# Shear modulus, band gap and longitudinal speed of sound of crystals that contain oxygen, calculated values

We report the shear modulus, band gap and longitudinal speed of sound of 13 crystals that contain oxygen. Each value was calculated with PBEsol, as implemented in SIESTA 5.4.2. Such calculations leave open whether each crystal can be prepared. Some of them exist only on paper.

| crystal | shear modulus (GPa) | band gap (eV) | longitudinal speed of sound (km/s) |
|---|---|---|---|
| NaO3F (P2_13) | 12 | 2.54 | 4.4 |
| In2CO (P-6m2) | 42 | 0.00 | 5.1 |
| GaBiO3 (P6_3/mmc) | 42 | 1.35 | 5.1 |
| MgZn3Cd2O6 (P31m) | 26 | 0.70 | 5.2 |
| HfSO (P2_13) | 63 | 2.68 | 5.3 |
| Zn2Cd2GeSnO8 (Pmm2) | 41 | 0.45 | 5.6 |
| Ba2YBiO6 (Fm-3m) | 74 | 1.73 | 5.6 |
| LiYO2 (I4_1/amd) | 53 | 4.42 | 6.4 |
| ZnGa4CdO8 (F-43m) | 65 | 1.94 | 6.5 |
| MoO3 (Cmcm) | 62 | 1.01 | 7.1 |
| MgZnGa4O8 (F-43m) | 80 | 2.76 | 7.2 |
| Ca3CO (Pm-3m) | 56 | 0.32 | 7.3 |
| SrTiO3 (cubic perovskite) | 123 | 1.80 | 8.3 |

A higher shear modulus is, in most cases, accompanied by a higher longitudinal speed of sound. Compared with Ca3CO, Ba2YBiO6 has a higher shear modulus (74 GPa against 56 GPa) but a lower longitudinal speed of sound (5.6 km/s against 7.3 km/s), contrary to the trend. The comparison of HfSO with LiYO2 gives another counterexample. Of the two, HfSO has the higher shear modulus, 63 GPa against 53 GPa. Its longitudinal speed of sound, however, is lower than that of LiYO2, 5.3 km/s against 6.4 km/s. SrTiO3 has the highest longitudinal speed of sound in the table, and NaO3F has the lowest longitudinal speed of sound. HfSO and MoO3 have nearly the same shear modulus (63 GPa and 62 GPa) but clearly different values of the longitudinal speed of sound (5.3 km/s and 7.1 km/s).